Results for crystals of space group Cm: band gaps

The following 11 crystals of space group Cm were calculated with HSE06 in VASP, and the table gives their band gaps. The calculations were performed on structures previously relaxed with rev-vdW-DF2. Unlike the other columns, the mean atomic mass is obtained from the formula and not computed.

| crystal | mean atomic mass (u) | band gap (eV) |
|---|---|---|
| PbTe3S | 124.41 | 0.00 |
| GaTlTeSe | 120.17 | 0.52 |
| GeSb2Te4 | 118.08 | 0.36 |
| Sn4Sb3AsTe8S2 | 111.11 | 0.31 |
| Pt2Se3S | 109.86 | 0.00 |
| GaAgTeSe | 96.04 | 0.00 |
| Sn8Se7S | 95.91 | 1.04 |
| Sn8Se5S3 | 90.04 | 1.13 |
| Ti2Tl2AsPSe10 | 87.51 | 1.26 |
| Ge8Te3SeS4 | 73.19 | 0.90 |
| GeSnO2 | 55.83 | 2.41 |

A mean band gap of 0.35 eV is found for the 6 crystals that contain tellurium, and one of 1.17 eV for the rest. There is a tendency for the mean atomic mass to be lower in crystals whose band gap is larger, with some exceptions. A counterexample is GaTlTeSe against GaAgTeSe: its band gap is larger (0.52 eV against 0.00 eV), but its mean atomic mass of 120.17 u is higher than the 96.04 u of GaAgTeSe.